The density, lattice parameter c and volume per atom given below were computed for 12 crystals of space group P422 at the SevenNet-0 level, with SevenNet 0.13.0 used for all runs.

| crystal | density (g/cm³) | c (Å) | volume per atom (Å³) |
|---|---|---|---|
| CoPtW8Si2 | 16.5 | 4.976 | 14.90 |
| In8Cu2AgAu | 8.5 | 5.550 | 21.91 |
| CoCuW8Si2 | 15.8 | 4.950 | 14.49 |
| In8Ni3Ag | 8.2 | 5.636 | 20.24 |
| TiAl8CoCu2 | 4.1 | 4.867 | 15.07 |
| Th8Cd3Cu | 10.7 | 5.755 | 29.12 |
| HfWTe8 | 7.4 | 6.970 | 30.85 |
| CoNiW8Si2 | 15.7 | 4.937 | 14.50 |
| CoPdW8Si2 | 15.8 | 5.002 | 14.86 |
| Th8CdCu3 | 11.2 | 5.655 | 26.69 |
| Nb8Ni2SiSn | 8.2 | 5.275 | 17.03 |
| In8NiAg3 | 8.1 | 5.850 | 22.30 |

Volume per atom and lattice parameter c follow each other loosely: the crystals with a larger volume per atom are mostly those with a larger lattice parameter c. A counterexample is given by TiAl8CoCu2 and CoCuW8Si2. Although TiAl8CoCu2 has the larger volume per atom (15.07 Å³ against 14.49 Å³), a smaller lattice parameter c is obtained for it (4.867 Å against 4.950 Å).